Entries: 6 films that contain manganese. For each, net spin moment per atom, work function and density of states near the Fermi level as calculated with PBEsol (SIESTA). Input structures: relaxed with LDA.

\begin{tabular}{lrrrrr}
\hline
crystal & crystal structure & film & net moment per atom (μB) & work function (eV) & DOS within 0.2 eV of the Fermi level (states/eV per atom) \\
\hline
Mn2SO3(100) & – & 9 Å, S at the surface & 1.00 & 5.82 & 0.28 \\
Mn2SeO3(100) & – & 9 Å, Se at the surface & 1.00 & 5.31 & 0.40 \\
MnRhP4(110) & P2/m & 9.7 Å & 0.09 & 5.00 & 0.48 \\
TaMnGe4(100) & C2/m & 4.1 Å & 0.46 & 4.51 & 0.80 \\
MnBi(11-20) & NiAs type & 4.1 Å & 1.53 & 4.13 & 0.62 \\
MnS(110) & rock salt & 8.5 Å & 1.92 & 4.02 & 0.73 \\
\hline
\end{tabular}

Of all entries, TaMnGe4(100) has the highest density of states near the Fermi level and Mn2SO3(100) the lowest (0.80 states/eV per atom and 0.28 states/eV per atom). In most rows a higher density of states near the Fermi level goes with a smaller work function. Exception: TaMnGe4(100) has the higher density of states near the Fermi level (0.80 states/eV per atom vs 0.62 states/eV per atom for MnBi(11-20)), but its work function is larger (4.51 eV vs 4.13 eV).